Record of elastic constant C12, minimum optical phonon frequency and elastic constant C44 for crystals of space group R3

For 10 crystals of space group R3, the elastic constant C12, minimum optical phonon frequency and elastic constant C44 were calculated with SevenNet-0 using SevenNet 0.13.0. The results are tabulated below.

\begin{tabular}{lrrr}
\hline
crystal & C12 (GPa) & min. optical phonon at Γ (cm⁻¹) & C44 (GPa) \\
\hline
MgZn5Te6 & 33.7 & 42.91 & 13.0 \\
TaNbAg2O6 & 112.6 & 49.22 & 14.7 \\
AlBi3O6 & 119.4 & 71.98 & 23.0 \\
In6AsP5 & 39.9 & 63.56 & 25.9 \\
CoSnBi2O6 & 100.1 & 74.50 & 30.2 \\
LiGaSn2O6 & 106.6 & 132.53 & 42.8 \\
Zr3Ge3N8 & 107.3 & 84.71 & 45.7 \\
YAl2GaO6 & 153.4 & 157.53 & 75.9 \\
ScTiAl2O6 & 167.5 & 200.78 & 81.7 \\
LuAl3O6 & 157.1 & 153.61 & 95.8 \\
\hline
\end{tabular}

Of the crystals in the table, ScTiAl2O6 had the highest minimum optical phonon frequency (200.78 cm⁻¹) and MgZn5Te6 the lowest minimum optical phonon frequency (42.91 cm⁻¹). In most cases, a crystal with a higher elastic constant C44 also showed a higher minimum optical phonon frequency.

Against this tendency, the minimum optical phonon frequency of In6AsP5 (63.56 cm⁻¹) was lower than that of AlBi3O6 (71.98 cm⁻¹), even though In6AsP5 had the higher elastic constant C44 (25.9 GPa against 23.0 GPa). Mean minimum optical phonon frequency: 145.97 cm⁻¹ for the 4 crystals that contain aluminium, 74.57 cm⁻¹ for the others.